## Table of density, volume per atom and formation energy for crystals of four elements

For 12 crystals of four elements, the table gives the density, volume per atom and formation energy as calculated with WC in SIESTA.

```
crystal	structure	density (g/cm³)	volume per atom (Å³)	formation energy (eV/atom)
Sr3TiNb2O9	P-3m1	5.605	12.7	-3.207
BaSrTi2O6	P4/mmm	5.676	12.2	-3.479
TaCuRhRu	P4mm	13.221	14.1	-0.284
LiGePO4	I-4	3.061	13.5	-1.945
Y3Au3Se4S2	R3	6.737	25.4	-1.062
Ba2TiSnO6	P4/mmm	6.619	13.5	-2.818
MgHgPb2As4	I-4	6.481	30.1	0.005
Mg2ZnCd5O8	Pm	5.713	14.6	-1.513
MgZn2Se2S	P3m1	5.258	18.2	-0.833
Ga2InCu3O6	C2/m	6.280	11.9	-1.269
Pb4Te2SeS	P4/mmm	8.049	30.8	-0.458
Cd4HgTe4Se	R3m	6.309	32.6	-0.267
```

- The formation energy is highest for MgHgPb2As4 (0.005 eV/atom) and lowest for BaSrTi2O6 (−3.479 eV/atom).
- As a tendency, a larger volume per atom is found together with a higher formation energy.
- Compared with Y3Au3Se4S2, TaCuRhRu has the higher formation energy (−0.284 eV/atom against −1.062 eV/atom), yet its volume per atom is smaller, at 14.1 Å³ against 25.4 Å³.
- Averaged over the 3 crystals that contain titanium, the formation energy is −3.168 eV/atom. The remaining crystals average −0.847 eV/atom.

The calculations leave open whether all of these crystals can be made, and some of them exist only on paper.